# Calculated density and volume per atom of crystals that contain magnesium

Listed are 14 crystals that contain magnesium and their density and volume per atom. The calculations used PBE+D3(BJ) and were carried out in the unnamed code. No calculation lies behind the mean atomic mass. It follows directly from the formula.

| crystal | structure | density (g/cm³) | mean atomic mass (u) | volume per atom (Å³) |
|---|---|---|---|---|
| MgH2 | CdI2 type | 1.38 | 8.77 | 10.57 |
| MgH2 | CdCl2 type | 1.44 | 8.77 | 10.12 |
| MgH2 | P4_2/mnm | 1.49 | 8.77 | 9.80 |
| MgH2O2 | P-3m1 | 2.43 | 11.66 | 7.97 |
| Mg2C | CdI2 type | 2.07 | 20.21 | 16.22 |
| MgBe2S4 | P-3m1 | 2.61 | 24.37 | 15.50 |
| MgS | P6_3mc | 2.10 | 28.18 | 22.27 |
| MgSe | wurtzite | 3.32 | 51.64 | 25.86 |
| BaMgPF | P4/nmm | 4.06 | 52.90 | 21.66 |
| Mg2Sn | antifluorite | 3.67 | 55.77 | 25.20 |
| MgGe4 | P4/mmm | 5.28 | 62.96 | 19.79 |
| BaMgAsF | P4/nmm | 4.67 | 63.89 | 22.71 |
| MgSb | rock salt | 4.87 | 73.03 | 24.92 |
| MgTe | wurtzite | 3.83 | 75.95 | 32.96 |

Crystals with a higher mean atomic mass tend to have a higher density as well. Not every crystal fits. MgTe has the higher mean atomic mass (75.95 u, against 62.96 u for MgGe4) but the lower density (3.83 g/cm³, against 5.28 g/cm³). On average, the atoms of MgTe weigh more than those of MgGe4. It is still the less dense of the two, since each of its atoms occupies 32.96 Å³, while those of MgGe4 occupy 19.79 Å³. Crystals that contain hydrogen, 4 in all, average 1.69 g/cm³ in density, against 3.65 g/cm³ for the rest. Among these crystals, MgGe4 has the highest density (5.28 g/cm³) and MgH2 (CdI2 type) the lowest density (1.38 g/cm³).